# Results for films with (010) faces: electron affinity, ionisation energy and band gap

This table collects calculated electron affinity, ionisation energy and band gap for 10 films with (010) faces. The calculations used revPBE and were carried out in GPAW. All structures had previously been relaxed with PBEsol.

```
crystal             crystal structure    film  electron affinity (eV)  ionisation energy (eV)  band gap (eV)
YNbO4(010)                       P2/c  10.8 Å                    3.66                     6.9          3.222
MgZn2O3(010)                     Imm2  19.4 Å                    4.35                     6.0          1.632
Li2AgCl3(010)                    Immm  10.5 Å                    2.49                     5.7          3.168
ZrHfO4(010)                      Pmmn   7.1 Å                    2.08                     5.6          3.553
Al3As2P(010)                       Cc  11.9 Å                    4.32                     5.4          1.039
Al3Ga2AsP4(010)                    Cm   5.8 Å                    4.92                     5.3          0.428
Al3SbAsP(010)                      Cm   8.2 Å                    4.02                     5.1          1.088
Ga5As3P2(010)                      Cm   5.9 Å                    4.68                     5.0          0.312
Ge3Sn3Te3SeS2(010)                 Cm  12.4 Å                    3.72                     4.5          0.773
HfO2(010)                      P2_1/c  10.3 Å                    1.67                     3.4          1.743
```

In general, a larger band gap goes with a smaller electron affinity in this table. The tendency does not hold for MgZn2O3(010) and Ge3Sn3Te3SeS2(010). Although MgZn2O3(010) has a larger band gap (1.632 eV against 0.773 eV), its electron affinity is larger (4.35 eV against 3.72 eV). Likewise, YNbO4(010) has a larger band gap than HfO2(010) (3.222 eV and 1.743 eV), while its electron affinity of 3.66 eV is larger than the 1.67 eV found for HfO2(010).